Numerical results for crystals of three elements: formation energy, density and mean nearest-neighbour distance

This table contains 10 crystals of three elements. For each, the formation energy, density and mean nearest-neighbour distance were calculated with LDA in GPAW 26.7.0.

| crystal | formation energy (eV/atom) | density (g/cm³) | mean nearest-neighbour distance (Å) |
|---|---|---|---|
| MgCd2Se3 (P3m1) | −0.7732 | 5.093 | 2.57 |
| NbCu3Te4 (P-43m) | −0.2569 | 6.847 | 2.55 |
| Mo6SiGe (Pm-3) | −0.2994 | 9.855 | 2.48 |
| SiGe6Sn (P3m1) | 0.0456 | 5.210 | 2.44 |
| Co2NiSn2 (P3m1) | −0.1101 | 9.506 | 2.43 |
| Fe2CoNi (P4/mmm) | 0.0777 | 9.432 | 2.41 |
| NaGaS2 (I-42d) | −1.0298 | 2.979 | 2.39 |
| Zr2TaC3 (I4/mmm) | −0.8868 | 9.375 | 2.23 |
| Ta3WN4 (P-3m1) | −1.2654 | 15.912 | 2.18 |
| B4P3N (Imm2) | −0.1774 | 2.238 | 1.63 |

In this set, the formation energy does not follow the mean nearest-neighbour distance in any clear way.